Mean nearest-neighbour distance and surface energy in a set of films that contain carbon

Below are the mean nearest-neighbour distance and surface energy of 10 films that contain carbon. They were calculated with PET-OMat-S. The program was UPET.

```
crystal         crystal structure    film  mean nearest-neighbour distance (Å)  surface energy (J/m²)
Nb2WCN2(010)                 Amm2  17.7 Å                               2.1884                   2.78
ZrHf4C2N3(010)               Imm2   4.6 Å                               2.1721                   1.41
Si3Ge2C(11-20)               P3m1   7.3 Å                               2.1513                   0.58
SrCo2SeC(100)                I4mm   3.6 Å                               2.1222                   0.87
Nb3MoCN2(100)                I4mm   4.4 Å                               2.1030                   1.37
TiWCN(11-20)                 P3m1   8.7 Å                               2.0873                   2.91
TiWC2(11-20)                 R-3m   6.0 Å                               2.0751                   2.65
Al2TeC(11-20)                 R3m   3.6 Å                               2.0745                   0.40
MoSiC2(11-20)              P6_3mc   7.8 Å                               1.8904                   1.87
TiSiC2(11-20)              P6_3mc   7.9 Å                               1.8900                   1.65
```

No clear link between the mean nearest-neighbour distance and the surface energy appears in this table.